**Computed maximum atomic spin moment and maximum gap near the Fermi level across point defects in crystals that contain indium**

This section collects maximum atomic spin moment and maximum gap near the Fermi level for 10 point defects in crystals that contain indium. The values are results of PBEsol calculations carried out with the unnamed code.

```
crystal,crystal structure,defect,max. spin moment of an atom (μB),max. gap near the Fermi level (eV)
Sc2GaIn2N5,Cm,"N vacancy (site 2 of 5), cell of 29 atoms",0.042,1.25
In2Si2O7,Fd-3m,"Zn-doped, cell of 44 atoms",0.084,2.03
GaIn3O6,R3,"F interstitial, cell of 41 atoms",0.136,1.21
AlGa2InO6,Cm,"Cd-doped, cell of 30 atoms",0.160,1.92
In2O3,R-3c,25% Li,0.369,2.04
ScGaIn2O6,R3,"Sc vacancy, cell of 39 atoms",0.394,2.16
ScAl2InO6,R3,"Ti-doped, cell of 40 atoms",0.503,3.40
AlInO3,R32,"N-doped, cell of 40 atoms",0.521,1.48
ScInCdO4,R3m,"middle pair of N dopants, cell of 28 atoms",0.542,0.30
ScInCu2O4,P-3m1,"Cu-on-In antisite, −1% biaxial strain in the (0001) plane, cell of 32 atoms",0.766,0.61
```

Comparing the maximum gap near the Fermi level with the maximum atomic spin moment across the table reveals no consistent pattern. At the upper end of the maximum atomic spin moment column stands the Cu-on-In antisite in ScInCu2O4 with 0.766 μB. At the lower end stands the N vacancy in Sc2GaIn2N5 with 0.042 μB.